Here I report calculated maximum zone-centre phonon frequency without LO shift, density, minimum optical phonon frequency and volume per atom for 10 crystals of space group I4/mmm. All values come from r2SCAN calculations carried out in GPAW 26.7.0.

```
crystal,"max. phonon at Γ, no LO shift (cm⁻¹)",density (g/cm³),min. optical phonon at Γ (cm⁻¹),volume per atom (Å³)
Hf2Cu,163,12.50,125.7,18.618
WSi2,454,9.86,261.5,13.480
ZrGa3,251,7.27,54.2,17.157
TaAl3,367,6.93,163.3,15.686
ZrCo2Si2,516,6.59,171.1,13.362
MoSi2,439,6.27,278.1,13.423
CaPd2P2,452,6.23,71.2,16.785
Al2Ru,452,6.22,258.1,13.786
NaGa4,255,5.07,59.6,19.774
BaAl4,326,3.43,71.3,23.725
```

Across the table, the volume per atom and the maximum zone-centre phonon frequency without LO shift broadly move in opposite directions. Compare BaAl4 and Hf2Cu. The volume per atom of BaAl4 is larger (23.725 Å³ against 18.618 Å³), but its maximum zone-centre phonon frequency without LO shift is higher (326 cm⁻¹ against 163 cm⁻¹), contrary to the tendency. In terms of volume per atom, BaAl4 (23.725 Å³) and ZrCo2Si2 (13.362 Å³) mark the two ends of the set. Averaged over the 3 crystals that contain silicon, the volume per atom is 13.422 Å³. The remaining crystals average 17.933 Å³.